This table gives the density, density of states near the Fermi level and volume per atom of 17 crystals of space group Pmm2. The figures were calculated, using optB88-vdW within CP2K 2026.2. The mean atomic mass in the table is not a calculated result. It follows directly from the chemical formula.

| crystal | mean atomic mass (u) | density (g/cm³) | DOS within 0.2 eV of the Fermi level (states/eV per atom) | volume per atom (Å³) |
|---|---|---|---|---|
| VWC2 | 65 | 10.77 | 0.8 | 10.0 |
| TaNbN2 | 75 | 11.40 | 0.1 | 11.0 |
| TaNbC2 | 74 | 10.58 | 0.8 | 11.7 |
| TiTaSn2O6 | 56 | 7.12 | 0.4 | 13.1 |
| Ti2TaVSi4 | 55 | 6.17 | 0.6 | 14.8 |
| AlB3Sb2N2 | 41 | 4.39 | 0.1 | 15.6 |
| ZrVMo2Si4 | 56 | 5.90 | 0.7 | 15.7 |
| Si2GeC | 35 | 3.66 | 0.1 | 16.0 |
| ZrTiMo2Si4 | 55 | 5.70 | 0.7 | 16.1 |
| TaNbP2 | 84 | 8.61 | 0.2 | 16.2 |
| ZrHfMo2Si4 | 72 | 7.06 | 0.7 | 16.9 |
| TaWAs2 | 129 | 12.41 | 0.4 | 17.2 |
| TaNbAs2 | 106 | 9.78 | 0.2 | 18.0 |
| TaGeSnC | 96 | 7.82 | 0.6 | 20.4 |
| Ag3Sb | 111 | 8.88 | 0.3 | 20.8 |
| TaVS5 | 56 | 3.80 | 0.3 | 24.5 |
| SiSn2Pb | 118 | 5.70 | 0.1 | 34.4 |

As a general trend, a crystal with a higher density tends to have a higher mean atomic mass too. Compare VWC2 with SiSn2Pb. The density is 10.77 g/cm³ for VWC2 and 5.70 g/cm³ for SiSn2Pb, so VWC2 has the higher density, but its mean atomic mass is lower: 65 u against 118 u. The larger volume per atom of SiSn2Pb accounts for its lower density compared with VWC2, despite its heavier atoms. Density equals mean atomic mass over volume per atom, and the volumes are 34.4 Å³ and 10.0 Å³ respectively. TaNbN2 also departs from the pattern when set against Ag3Sb: its density is higher (11.40 g/cm³ against 8.88 g/cm³), yet its mean atomic mass is lower (75 u against 111 u). Why is Ag3Sb less dense than TaNbN2 when its atoms are heavier? Because each atom occupies more space, 20.8 Å³ against 11.0 Å³. As density is mean atomic mass over volume per atom, that settles it. Down the group the density does not move monotonically: TaNbN2 11.40 g/cm³, TaNbP2 8.61 g/cm³, TaNbAs2 9.78 g/cm³. The density ranges from 3.66 g/cm³ for Si2GeC up to 12.41 g/cm³ for TaWAs2.